Calculated minimum optical phonon frequency, static permittivity and Poisson's ratio for crystals that contain aluminium

Here we look at 9 crystals that contain aluminium. Their minimum optical phonon frequency, static permittivity and Poisson's ratio were calculated with r2SCAN in the unnamed code and are given in the table.

```
crystal           min. optical phonon at Γ (cm⁻¹)  static relative permittivity  Poisson's ratio
YScAlN3 (P3m1)                             145.91                            39            0.254
AlGaIn2P4 (Cm)                              60.68                            12            0.267
AlGa2AsP2 (P3m1)                            69.26                            11            0.240
Al5InAs6 (Pmm2)                             55.20                            11            0.258
Al3InO6 (R-3)                              131.89                            10            0.253
Al3As2P (Imm2)                             104.10                            10            0.255
Al3As2P (P3m1)                              73.21                            10            0.255
Al4AsP3 (Amm2)                              92.90                            10            0.258
AlBO3 (R-3c)                               322.25                             8            0.224
```

As a rule of thumb for this table, the minimum optical phonon frequency is lower in crystals whose Poisson's ratio is higher. The tendency does not hold everywhere. Compare Al3As2P (Imm2) and AlGa2AsP2: the Poisson's ratio is 0.255 for Al3As2P (Imm2) and 0.240 for AlGa2AsP2, while the minimum optical phonon frequency is 104.10 cm⁻¹ for Al3As2P (Imm2) and 69.26 cm⁻¹ for AlGa2AsP2, so the minimum optical phonon frequency of Al3As2P (Imm2) is higher.

The mean Poisson's ratio is 0.259 for the 3 crystals that contain indium and 0.248 for those that do not. The Poisson's ratio spans from 0.224 for AlBO3 to 0.267 for AlGaIn2P4.